The table summarizes LDA results from the unnamed code for the mean nearest-neighbour distance, elastic constant C12 and elastic constant C33 of 11 crystals that contain tin.

```
crystal    structure  mean nearest-neighbour distance (Å)  C12 (GPa)  C33 (GPa)
SrCaSn2O6     P4/mmm                                 2.16         92        346
Si3GeSnC3       P3m1                                 1.94         88        330
SrSn2PbO6     P4/mmm                                 2.18         98        330
MoSn2         P6_222                                 2.86         78        291
Mn3Ge2Sn      P6/mmm                                 2.46         94        284
MgSnO3           R-3                                 2.02        134        243
MgSnN2           R3m                                 2.03         94        242
Si3Sn          P-4m2                                 2.42         32        127
SnTe             R3m                                 3.11         20         74
TiSnS4           I-4                                 2.27         11         46
CuSnO2          P4mm                                 1.98        101         13
```

The highest elastic constant C33 in the table belongs to SrCaSn2O6 (346 GPa), and the lowest to CuSnO2 (13 GPa). No obvious connection between the elastic constant C12 and the elastic constant C33 emerges from these values.